The values in the table come from SevenNet-l3i5+D3(BJ) calculations in SevenNet 0.13.0 and give the substitution energy and change in volume per atom of 12 point defects in crystals that contain zirconium.

```
crystal    crystal structure                      defect  substitution energy (eV)  change in volume (%)
ZrGe3O8                 Immm  Hf-doped, cell of 24 atoms                     -5.42                  3.50
ZrHfGe2O8              I-4m2  In-doped, cell of 36 atoms                      3.75                  2.84
ZrSnO4                 P-3m1   P-doped, cell of 24 atoms                      3.78                  1.94
Sr2ZrHfO6               I4/m   F-doped, cell of 30 atoms                      0.80                  1.18
Ba2ZrSnO6             P4/mmm  In-doped, cell of 40 atoms                      1.72                  0.99
ZrHfO4                 P-4m2  In-doped, cell of 24 atoms                      7.63                  0.80
ZrHfSeS3                P3m1  Bi-doped, cell of 24 atoms                      2.77                  0.32
Zr3HfO8                 Amm2  Sn-doped, cell of 24 atoms                      5.34                  0.30
ZrTiPb2O6               Pmm2   N-doped, cell of 40 atoms                      4.02                  0.29
ZrSnS4                 P-3m1  As-doped, cell of 36 atoms                      1.40                  0.23
ZrHf3Se8               P-3m1   P-doped, cell of 36 atoms                      1.64                 -0.61
ZrHfSnSe6               P3m1  As-doped, cell of 36 atoms                      0.97                 -1.32
```

The substitution energy is highest for In-doped ZrHfO4, at 7.63 eV, and lowest for Hf-doped ZrGe3O8, at -5.42 eV. In this table, the substitution energy does not follow the change in volume per atom in any clear way. All defects here carry no charge. Their energies assume exchange of atoms with the pure elements.